## Computed density and mean nearest-neighbour distance of selected crystals of three elements

For 9 crystals of three elements, we calculated the density and mean nearest-neighbour distance with HSE06, using the unnamed code, and collect the results in the following table. No calculation is needed for the mean atomic mass, which follows from the formula.

```
crystal	mean atomic mass (u)	density (g/cm³)	mean nearest-neighbour distance (Å)
YSc3O6 (Pmn2_1)	32	4.8	2.112
Ca2ZnTe3 (P6_322)	88	4.9	3.093
CaCu2Se2 (P-3m1)	65	5.4	2.593
CaPbF4 (P4/mmm)	54	5.7	2.436
VCo2Ge2 (I4/mmm)	63	7.5	2.388
Ti2TaGe6 (C222)	79	8.4	2.649
NiPdB (P4/mbm)	59	9.5	2.106
GaPd5P (P4/mmm)	90	10.2	2.501
Fe2NiPt5 (I4/mmm)	143	16.6	2.712
```

In most cases, a higher mean atomic mass goes together with a larger mean nearest-neighbour distance. GaPd5P is an exception to this trend: its mean atomic mass is higher than that of Ti2TaGe6 (90 u against 79 u), yet its mean nearest-neighbour distance is smaller (2.501 Å against 2.649 Å). Of all entries, Ca2ZnTe3 shows the largest mean nearest-neighbour distance, at 3.093 Å, while NiPdB shows the smallest mean nearest-neighbour distance, at 2.106 Å.